Below are the elastic constant C33 and mean nearest-neighbour distance of 13 crystals of space group P4/nmm. The calculations used SevenNet-l3i5 as implemented in SevenNet.

\begin{tabular}{lrr}
\hline
crystal & C33 (GPa) & mean nearest-neighbour distance (Å) \\
\hline
ZrWN & 342.9 & 2.291 \\
PdIrGe & 296.5 & 2.476 \\
ThNi2P2 & 245.8 & 2.459 \\
Mg3SiO5 & 196.6 & 1.813 \\
ZnAlFe2Co4 & 191.7 & 2.452 \\
LiAl2Cu2 & 124.4 & 2.502 \\
ThBiSe & 121.8 & 3.039 \\
ThPTe & 110.2 & 3.033 \\
In2PF & 99.3 & 2.567 \\
MgAlSi & 90.8 & 2.666 \\
CaZn2Ga2 & 89.7 & 2.665 \\
ThTeO & 63.3 & 2.723 \\
LiAlSi & 56.9 & 2.642 \\
\hline
\end{tabular}

There is a tendency for the elastic constant C33 to be lower when the mean nearest-neighbour distance is larger. ThBiSe and LiAlSi go against this tendency. ThBiSe has the larger mean nearest-neighbour distance (3.039 Å against 2.642 Å), yet its elastic constant C33 is higher: 121.8 GPa against 56.9 GPa. ThPTe is another exception: it has the larger mean nearest-neighbour distance (3.033 Å against 2.665 Å for CaZn2Ga2), yet its elastic constant C33 is higher (110.2 GPa against 89.7 GPa).